VASP was used with rVV10 to calculate the density, mean nearest-neighbour distance and formation energy of the 7 crystals that contain molybdenum tabulated below. Mean atomic masses are included for reference and are derived from the formulae, not from the calculations.

```
crystal   structure  mean atomic mass (u)  density (g/cm³)  mean nearest-neighbour distance (Å)  formation energy (eV/atom)
NbMoTe4      P2_1/m                 116.5             7.14                                2.810                      -0.258
ZrMoTe4       P-6m2                 116.3             6.63                                2.863                      -0.401
VMoTe3S        P3m1                  93.6             6.38                                2.650                      -0.340
TaMo2CN2      P-6m2                  68.8            10.59                                2.221                      -0.590
Mo4TeS7        P3m1                  61.3             5.25                                2.468                      -0.831
WMoTe4           Pm                 131.7             8.07                                2.791                      -0.082
Mo2Te3Se       P3m1                 108.9             7.15                                2.709                      -0.256
```

The values of mean nearest-neighbour distance span from 2.221 Å (TaMo2CN2) up to 2.863 Å (ZrMoTe4). Sorting the table by mean atomic mass shows that the mean nearest-neighbour distance is mostly larger where the mean atomic mass is higher, though not in every case. WMoTe4 and ZrMoTe4 go against this tendency. The mean atomic mass of WMoTe4 is higher (131.7 u compared with 116.3 u), but its mean nearest-neighbour distance, at 2.791 Å, is smaller than the 2.863 Å of ZrMoTe4.